Crystals that contain aluminium: calculated density of states near the Fermi level, volume per atom, electron mean free path at 300 K and density

Calculations with r2SCAN, run in the unnamed code, gave the density of states near the Fermi level, volume per atom, electron mean free path at 300 K and density of 11 crystals that contain aluminium, which are listed in the table.

<table>
<tr><th>crystal</th><th>structure</th><th>DOS within 0.2 eV of the Fermi level (states/eV per atom)</th><th>volume per atom (Å³)</th><th>electron mean free path at 300 K (nm)</th><th>density (g/cm³)</th></tr>
<tr><td>TiAl5Co</td><td>P4/mmm</td><td>0.35</td><td>15.07</td><td>14.11</td><td>3.8</td></tr>
<tr><td>Zr2AlN</td><td>P6_3/mmc</td><td>0.37</td><td>16.40</td><td>6.99</td><td>5.7</td></tr>
<tr><td>LuAl3</td><td>Cu3Au type</td><td>0.28</td><td>17.98</td><td>20.47</td><td>5.9</td></tr>
<tr><td>Al3NiCuRu</td><td>P3m1</td><td>0.50</td><td>12.67</td><td>7.77</td><td>6.6</td></tr>
<tr><td>ZrAlNi2</td><td>P6_3/mmc</td><td>0.67</td><td>14.47</td><td>4.96</td><td>6.8</td></tr>
<tr><td>Al3Ni5</td><td>Cmmm</td><td>0.39</td><td>11.36</td><td>14.40</td><td>6.8</td></tr>
<tr><td>Al3Ru2</td><td>I4/mmm</td><td>0.24</td><td>13.52</td><td>22.02</td><td>7.0</td></tr>
<tr><td>Al2CuRh</td><td>Heusler</td><td>0.33</td><td>13.15</td><td>9.89</td><td>7.0</td></tr>
<tr><td>HfAlC2</td><td>P-6m2</td><td>0.61</td><td>13.30</td><td>3.05</td><td>7.2</td></tr>
<tr><td>Al2W3Mo3</td><td>R32</td><td>0.43</td><td>15.23</td><td>5.60</td><td>12.2</td></tr>
<tr><td>AlCuPt2</td><td>P4/mmm</td><td>0.18</td><td>13.75</td><td>19.70</td><td>14.5</td></tr>
</table>

The electron mean free path at 300 K and the density of states near the Fermi level mostly ran in opposite directions: crystals with a longer electron mean free path at 300 K generally showed a lower density of states near the Fermi level. Al3Ni5 did not follow this tendency. Its electron mean free path at 300 K was longer than that of Al2CuRh (14.40 nm against 9.89 nm), yet its density of states near the Fermi level was higher, at 0.39 states/eV per atom against 0.33 states/eV per atom. In this set, the electron mean free path at 300 K was longest for Al3Ru2, with 22.02 nm, and shortest for HfAlC2, with 3.05 nm.